In the table, 8 scandium vacancies in crystals that contain nitrogen are listed together with their maximum shift of a host atom and outward shift of the neighbours, obtained from MACE-MPA-0 calculations performed in MACE.

```
crystal	crystal structure	defect	max. shift of a host atom (Å)	mean outward shift of neighbours (Å)
YScInN3	P3m1	Sc vacancy (site 2 of 2), cell of 35 atoms	0.205	0.20
Sc3GaInN5	Cm	Sc vacancy (site 3 of 3), cell of 29 atoms	0.213	0.16
Y2ScInN4	R3m	Sc vacancy, −3.6% biaxial strain in the (0001) plane, cell of 31 atoms	0.172	0.14
Sc4AlInN6	C2/m	Sc vacancy (site 2 of 2), cell of 23 atoms	0.168	0.14
Sc3InN4	I4/mmm	Sc vacancy (site 2 of 2), cell of 31 atoms	0.129	0.11
ScGaN2	R-3m	Sc vacancy, cell of 27 atoms	0.140	0.14
YSc3AlN5	Cm	Sc vacancy (site 1 of 3), cell of 49 atoms	0.224	0.16
ScN	rock salt	Sc vacancy, cell of 31 atoms	0.125	0.12
```

When the crystals are compared in pairs, the one with the larger maximum shift of a host atom usually also has the larger outward shift of the neighbours. A counterexample is the Sc vacancy in YSc3AlN5, whose maximum shift of a host atom (0.224 Å) is larger than that of the Sc vacancy in YScInN3 (0.205 Å) but whose outward shift of the neighbours (0.16 Å) is smaller than the value for the Sc vacancy in YScInN3 (0.20 Å). Of the crystals listed, the Sc vacancy in YSc3AlN5 has the largest maximum shift of a host atom, 0.224 Å, and the Sc vacancy in ScN has the smallest maximum shift of a host atom, 0.125 Å.